Young's modulus, lattice parameter a and elastic constant C33 across crystals of space group P-3m1

For 10 crystals of space group P-3m1, Young's modulus, lattice parameter a and elastic constant C33 were calculated with LDA in CP2K 2026.2 and are tabulated below.

<table>
<tr><th>crystal</th><th>Young's modulus (GPa)</th><th>a (Å)</th><th>C33 (GPa)</th></tr>
<tr><td>Al2S3</td><td>64</td><td>3.437</td><td>43</td></tr>
<tr><td>CdH2O2</td><td>71</td><td>3.480</td><td>76</td></tr>
<tr><td>Sc2AlN3</td><td>400</td><td>3.049</td><td>506</td></tr>
<tr><td>SnSeS</td><td>59</td><td>3.723</td><td>33</td></tr>
<tr><td>SnPb2Te2S</td><td>82</td><td>4.344</td><td>77</td></tr>
<tr><td>Al2Ge2Te5</td><td>52</td><td>4.043</td><td>49</td></tr>
<tr><td>GaInSe2</td><td>41</td><td>3.845</td><td>35</td></tr>
<tr><td>BiSe</td><td>66</td><td>4.190</td><td>57</td></tr>
<tr><td>Al2Ge2Se5</td><td>55</td><td>3.746</td><td>51</td></tr>
<tr><td>Al2Ge2S5</td><td>58</td><td>3.560</td><td>61</td></tr>
</table>

- Crystals with a higher elastic constant C33 mostly have a higher Young's modulus as well.
- Counter to this, the Young's modulus of Al2Ge2Te5 (52 GPa) is lower than that of SnSeS (59 GPa), although Al2Ge2Te5 has the higher elastic constant C33 (49 GPa against 33 GPa).
- The trend also fails for Al2Ge2Se5 versus Al2S3, where the higher elastic constant C33 of Al2Ge2Se5 (51 GPa vs. 43 GPa) is accompanied by a lower Young's modulus (55 GPa vs. 64 GPa).
- Along Al2Ge2S5 58 GPa, Al2Ge2Se5 55 GPa, Al2Ge2Te5 52 GPa, each step down the group reduces the Young's modulus.
- Among these crystals, Sc2AlN3 shows the highest Young's modulus and GaInSe2 the lowest, with 400 GPa and 41 GPa.